VASP was used to compute the maximum atomic spin moment, distance to the site's neighbours and density of states near the Fermi level of 8 nickel-doped crystals with PBEsol. The table collects the results.

```
crystal     crystal structure                      defect  max. spin moment of an atom (μB)  mean distance to neighbours (Å)  DOS within 0.4 eV of the Fermi level (states/eV per atom)
Ba2FeWO6                Fm-3m  Ni-doped, cell of 40 atoms                               3.7                           2.0929                                                       0.27
TiCrN2                 P4/mmm  Ni-doped, cell of 32 atoms                               2.3                           2.1199                                                       0.51
Fe3CoB4                  Amm2  Ni-doped, cell of 24 atoms                               0.9                           2.1232                                                       0.69
Co5Pd                     R32  Ni-doped, cell of 24 atoms                               1.7                           2.5099                                                       0.95
Fe                        bcc  Ni-doped, cell of 32 atoms                               2.2                           2.4274                                                       0.97
Co                        hcp  Ni-doped, cell of 36 atoms                               1.6                           2.4467                                                       0.99
Ti2NbAlCo8               Pmm2  Ni-doped, cell of 24 atoms                               0.0                           2.3281                                                       1.32
TaNbCo4                 F-43m  Ni-doped, cell of 24 atoms                               0.0                           2.3549                                                       1.44
```

- Crystals with a higher density of states near the Fermi level mostly have a smaller maximum atomic spin moment. The rule is not strict, though.
- Not every crystal fits. Ni-doped Fe has a higher density of states near the Fermi level than Ni-doped Fe3CoB4, 0.97 states/eV per atom against 0.69 states/eV per atom. Yet its maximum atomic spin moment is larger, 2.2 μB against 0.9 μB.
- 5 crystals in the table contain cobalt. Their mean maximum atomic spin moment is 0.8 μB. For the rest, it is 2.7 μB.